For 7 crystals with the rock-salt structure, the table gives the lattice parameter a and density. These values come from calculations with PBE+TS, carried out in VASP. The mean atomic mass comes straight from the formula and is not an outcome of the calculations.

| crystal | mean atomic mass (u) | a (Å) | density (g/cm³) |
|---|---|---|---|
| FeO | 35.92 | 4.269 | 6.14 |
| ZrN | 52.62 | 4.546 | 7.44 |
| HfC | 95.25 | 4.583 | 13.15 |
| CdO | 64.20 | 4.745 | 7.99 |
| AlCl | 31.22 | 6.030 | 1.89 |
| PbSe | 143.09 | 6.171 | 8.09 |
| InTe | 121.21 | 6.218 | 6.70 |

The highest density in the table belongs to HfC, at 13.15 g/cm³, and the lowest to AlCl, at 1.89 g/cm³. If we compare the mean atomic mass with the density, we find that the two rise together for the most part.

InTe does not fit this tendency: its mean atomic mass is higher than that of CdO (121.21 u against 64.20 u), yet its density is lower (6.70 g/cm³ against 7.99 g/cm³). One might expect InTe to be denser than CdO, given its heavier atoms. They occupy more space, however (30.04 Å³ per atom compared with 13.35 Å³), and because density is mean atomic mass over volume per atom, that is enough to make InTe the less dense crystal.